Computed mean nearest-neighbour distance, band gap, effective electron mass and formation energy for crystals that contain magnesium

The table lists the mean nearest-neighbour distance, band gap, effective electron mass and formation energy of 14 crystals that contain magnesium, calculated with PBE in VASP.

| crystal | structure | mean nearest-neighbour distance (Å) | band gap (eV) | electron mass (mₑ) | formation energy (eV/atom) |
|---|---|---|---|---|---|
| MgZn2CdSe4 | P3m1 | 2.527 | 0.895 | 0.101 | -0.8009 |
| MgCd2HgS4 | Amm2 | 2.524 | 0.840 | 0.113 | -0.6962 |
| Mg2Zn2Cd2Se5S | P3m1 | 2.544 | 1.011 | 0.131 | -0.8380 |
| Mg2Cd2TeS3 | P3m1 | 2.537 | 0.350 | 0.143 | -0.9283 |
| Mg4TeSeS2 | R3m | 2.534 | 1.343 | 0.226 | -1.1989 |
| MgZnTe2O8 | P2 | 1.943 | 1.160 | 0.263 | -1.3527 |
| MgZnBr4 | Cmmm | 2.600 | 2.164 | 0.279 | -1.1749 |
| SrMgTaAlO6 | F-43m | 2.073 | 1.887 | 0.366 | -2.7694 |
| MgZnSi2O6 | P2/m | 1.773 | 3.115 | 0.377 | -2.3142 |
| MgHf2ZnO6 | Pmc2_1 | 2.045 | 3.539 | 0.428 | -2.8829 |
| LaMg2NbO6 | C2/m | 2.025 | 2.985 | 0.718 | -2.7997 |
| Mg5PbTe5Se | P3m1 | 2.786 | 1.508 | 0.824 | -0.8081 |
| Mg6AlB3S12 | Pm | 2.095 | 2.074 | 1.179 | -1.0048 |
| Mg4MnO5 | R-3m | 2.137 | 0.907 | 1.650 | -2.4288 |

In general, the formation energy falls as the band gap rises, although not in every case. The tendency does not hold between Mg6AlB3S12 and Mg4MnO5: the band gap is 2.074 eV for Mg6AlB3S12 and 0.907 eV for Mg4MnO5, but the formation energy is -1.0048 eV/atom for Mg6AlB3S12 and -2.4288 eV/atom for Mg4MnO5, so Mg6AlB3S12 has the higher formation energy. The 4 crystals that contain cadmium have a mean band gap of 0.774 eV, the others a mean of 2.068 eV.

Measured band gaps are usually larger than those from PBE.